# A computational survey of band gap, mean nearest-neighbour distance, effective electron mass and density in crystals that contain boron

The band gap, mean nearest-neighbour distance, effective electron mass and density of 9 crystals that contain boron were determined by PBEsol calculations in VASP 6.6.1 and are presented below.

| crystal | structure | band gap (eV) | mean nearest-neighbour distance (Å) | electron mass (mₑ) | density (g/cm³) |
|---|---|---|---|---|---|
| GaB3SbN3 | R3m | 2.85 | 1.598 | 0.983 | 3.7 |
| CaAlSnBO6 | R3 | 3.01 | 1.682 | 0.510 | 4.1 |
| Al6GaBN8 | F-43m | 3.09 | 1.806 | 0.425 | 3.7 |
| ScGaB2N4 | P-42m | 2.23 | 1.729 | 1.123 | 4.5 |
| Al2GaBN4 | Cm | 3.39 | 1.737 | 0.374 | 4.2 |
| B6SbAsP4 | C222 | 0.67 | 2.001 | 0.339 | 4.2 |
| Ga5BAs6 | Pmm2 | 0.51 | 2.324 | 0.069 | 5.3 |
| CaCdB4H16 | Cmm2 | 4.82 | 1.316 | 1.017 | 1.6 |
| AlGa4BN6 | P3m1 | 2.43 | 1.834 | 0.263 | 5.4 |

With some exceptions, the crystals with a higher density show a smaller band gap. A counterexample is given by Al2GaBN4 and GaB3SbN3. With a density of 4.2 g/cm³, Al2GaBN4 exceeds GaB3SbN3 (3.7 g/cm³) in this respect, but its band gap, 3.39 eV, is larger than the 2.85 eV found for GaB3SbN3.